**Density of states near the Fermi level and mean nearest-neighbour distance for a set of crystals that contain platinum**

Using Quantum ESPRESSO with rev-vdW-DF2, we calculated the density of states near the Fermi level and mean nearest-neighbour distance of 12 crystals that contain platinum. The results are tabulated here. Unlike the other columns, the mean atomic mass comes from the formula alone.

| crystal | structure | DOS within 0.2 eV of the Fermi level (states/eV per atom) | mean atomic mass (u) | mean nearest-neighbour distance (Å) |
|---|---|---|---|---|
| PtTe2 | CdI2 type | 0.428 | 150 | 2.7304 |
| TaPtTe2Se2 | P3m1 | 0.503 | 132 | 2.6421 |
| Pt2Te2SeS | Pm | 0.323 | 126 | 2.5712 |
| PtMoTe3Se | P3m1 | 0.421 | 125 | 2.6850 |
| TaPtSe4 | P2/m | 0.545 | 115 | 2.5636 |
| PdPtTeS | R3m | 0.560 | 115 | 2.4902 |
| Pt2Se3S | Cm | 0.220 | 110 | 2.4770 |
| PtReS4 | P2/m | 0.546 | 85 | 2.3899 |
| NiPtS2 | R3m | 0.585 | 79 | 2.2481 |
| TaPtSnS6 | P3m1 | 0.240 | 76 | 2.4895 |
| PdPtS4 | P2/m | 0.222 | 72 | 2.4013 |
| PtMoS4 | P2/m | 0.556 | 70 | 2.4151 |

Mean nearest-neighbour distances range from 2.2481 Å for NiPtS2 to 2.7304 Å for PtTe2. A higher mean atomic mass mostly goes with a larger mean nearest-neighbour distance, though not in every case. For NiPtS2 and PtMoS4, the trend is reversed: 79 u against 70 u in mean atomic mass, but 2.2481 Å against 2.4151 Å in mean nearest-neighbour distance, so the mean nearest-neighbour distance of NiPtS2 is smaller.